Films with (11-20) faces that contain oxygen, with calculated ionisation energy, electron affinity and minimum direct gap

The table lists 7 films with (11-20) faces that contain oxygen with their ionisation energy, electron affinity and minimum direct gap. All values were calculated with PBEsol in CP2K 2026.2. The structures used here come from an earlier relaxation with PBE.

| crystal | crystal structure | film | ionisation energy (eV) | electron affinity (eV) | minimum direct gap (eV) |
|---|---|---|---|---|---|
| La2LuYO6(11-20) | P3m1 | 7.6 Å | 4.16 | 1.306 | 2.9 |
| MgSiO3(11-20) | R3c | 7.3 Å | 6.90 | 3.549 | 3.4 |
| PbAs2O6(11-20) | P-31m | 5.0 Å | 6.81 | 3.602 | 3.4 |
| YAlO3(11-20) | R-3c | 5.3 Å | 6.32 | 2.414 | 3.9 |
| LiBiO3(11-20) | R-3c | 5.5 Å | 7.19 | 6.828 | 0.4 |
| LaLuO3(11-20) | P3m1 | 5.6 Å | 4.00 | 1.382 | 3.0 |
| AlAgO2(11-20) | R-3m | 5.8 Å | 5.52 | 4.142 | 1.4 |

The highest ionisation energy in the table belongs to LiBiO3(11-20), at 7.19 eV. The lowest belongs to LaLuO3(11-20), at 4.00 eV. In most cases, the crystal with the larger electron affinity also has the higher ionisation energy. Some pairs break this pattern. AlAgO2(11-20) and MgSiO3(11-20) form an exception. The electron affinity of AlAgO2(11-20) is 4.142 eV, against 3.549 eV for MgSiO3(11-20). The ionisation energy of AlAgO2(11-20) is 5.52 eV, which is lower than the 6.90 eV of MgSiO3(11-20).